Listed below are the mean nearest-neighbour distance and density of states near the Fermi level of 7 crystals with the rock-salt structure that contain nitrogen, each computed at the revTPSS level with VASP.

```json
[
  {"crystal": "PaN", "mean nearest-neighbour distance (Å)": 2.4638, "DOS within 0.2 eV of the Fermi level (states/eV per atom)": 0.590},
  {"crystal": "NbN", "mean nearest-neighbour distance (Å)": 2.2217, "DOS within 0.2 eV of the Fermi level (states/eV per atom)": 0.503},
  {"crystal": "TiN", "mean nearest-neighbour distance (Å)": 2.1197, "DOS within 0.2 eV of the Fermi level (states/eV per atom)": 0.410},
  {"crystal": "ZrN", "mean nearest-neighbour distance (Å)": 2.2913, "DOS within 0.2 eV of the Fermi level (states/eV per atom)": 0.333},
  {"crystal": "HfN", "mean nearest-neighbour distance (Å)": 2.2554, "DOS within 0.2 eV of the Fermi level (states/eV per atom)": 0.303},
  {"crystal": "InN", "mean nearest-neighbour distance (Å)": 2.3385, "DOS within 0.2 eV of the Fermi level (states/eV per atom)": 0.050},
  {"crystal": "ScN", "mean nearest-neighbour distance (Å)": 2.2575, "DOS within 0.2 eV of the Fermi level (states/eV per atom)": 0.023}
]
```

The mean nearest-neighbour distance ranged from 2.1197 Å for TiN to 2.4638 Å for PaN. The data gave no indication that the density of states near the Fermi level and the mean nearest-neighbour distance were related. In the series TiN 2.1197 Å, ZrN 2.2913 Å, HfN 2.2554 Å, where only one element changed down a group, the mean nearest-neighbour distance did not change monotonically.